**Elastic constant C11 and Young's modulus across crystals that contain sodium**

For 16 crystals that contain sodium I calculated the elastic constant C11 and Young's modulus with PET-MAD-S 1.6, using UPET, and collected the results below. No calculation is behind the mean atomic mass. It is read off the formula.

```
crystal              mean atomic mass (u)  C11 (GPa)  Young's modulus (GPa)
NaPb3 (Cu3Au type)                  161.1      44.09                  31.59
NaIn3 (Cu3Au type)                   91.9      48.15                  37.30
K2Na3I5 (I4/mmm)                     78.2      25.41                  22.21
NaSc2AgSe4 (P4/mmm)                  67.1     131.54                 113.57
Na2Hf3Cl8 (R3m)                      66.5      79.44                  45.47
NaCuBr2 (P4/mmm)                     61.6      54.22                  37.11
Cs2NaScCl6 (Fm-3m)                   54.6      47.95                  37.05
NaInW2O8 (I-4)                       52.8     165.82                  61.14
NaAgF2 (P4/mmm)                      42.2      74.20                  38.80
NaMgAs (P4/nmm)                      40.7      87.74                  60.36
NaZnP (P6_3mc)                       39.8     127.53                  54.77
CsNaGeF6 (F-43m)                     38.1      38.37                  29.34
Na2TaVO6 (R3)                        37.4     223.33                 107.49
Na2TiWO6 (P4/mmm)                    37.4     403.52                 255.26
Na2Mg2CS (P4mm)                      23.1     120.01                  67.80
NaLi4F5 (R-3m)                       14.6     123.10                 107.98
```

Of all the crystals here, K2Na3I5 has the lowest elastic constant C11, 25.41 GPa, and Na2TiWO6 the highest, 403.52 GPa. On the whole, elastic constant C11 goes up with Young's modulus: where the Young's modulus is higher, the elastic constant C11 tends to be higher too. NaLi4F5 and NaInW2O8 go against this. NaLi4F5 has the higher Young's modulus of the two (107.98 GPa against 61.14 GPa), yet its elastic constant C11 is lower: 123.10 GPa against 165.82 GPa. Keep in mind that some of these crystals exist only on paper. Calculations of this kind don't show which ones can be made.